Table of formation energy and volume per atom for crystals that contain palladium

Below are 9 crystals that contain palladium. For each, the table gives formation energy and volume per atom as calculated with PET-OMat-S in UPET 0.3.1.

```json
[
  {"crystal": "Fe4Co3Ni3Pd2 (P321)", "formation energy (eV/atom)": 0.0293, "volume per atom (Å³)": 11.4},
  {"crystal": "Fe6Co4NiPd (I4/mmm)", "formation energy (eV/atom)": -0.0103, "volume per atom (Å³)": 11.9},
  {"crystal": "Fe8Co5Pd3 (Cmm2)", "formation energy (eV/atom)": 0.0168, "volume per atom (Å³)": 12.5},
  {"crystal": "Fe9PdPt2 (P4/mmm)", "formation energy (eV/atom)": -0.0330, "volume per atom (Å³)": 13.0},
  {"crystal": "Li3PdPt6 (Pm)", "formation energy (eV/atom)": -0.4013, "volume per atom (Å³)": 14.6},
  {"crystal": "Ti4PdPt3Si8 (Pm)", "formation energy (eV/atom)": -0.5032, "volume per atom (Å³)": 15.8},
  {"crystal": "TaPd (P4/nmm)", "formation energy (eV/atom)": -0.3750, "volume per atom (Å³)": 16.7},
  {"crystal": "Pd4Ge2SnPb (P2_1)", "formation energy (eV/atom)": -0.4146, "volume per atom (Å³)": 18.7},
  {"crystal": "SrPdGe3 (I4mm)", "formation energy (eV/atom)": -0.5547, "volume per atom (Å³)": 21.3}
]
```

For volume per atom, the top value is 21.3 Å³, for SrPdGe3. The bottom value is 11.4 Å³, for Fe4Co3Ni3Pd2. A higher formation energy mostly goes with a smaller volume per atom in this table. Compare Fe8Co5Pd3 with Fe6Co4NiPd. Fe8Co5Pd3 has the higher formation energy (0.0168 eV/atom against -0.0103 eV/atom), but its volume per atom is larger (12.5 Å³ against 11.9 Å³). The mean volume per atom is 12.2 Å³ over the 4 crystals that contain iron. Over the others it is 17.4 Å³.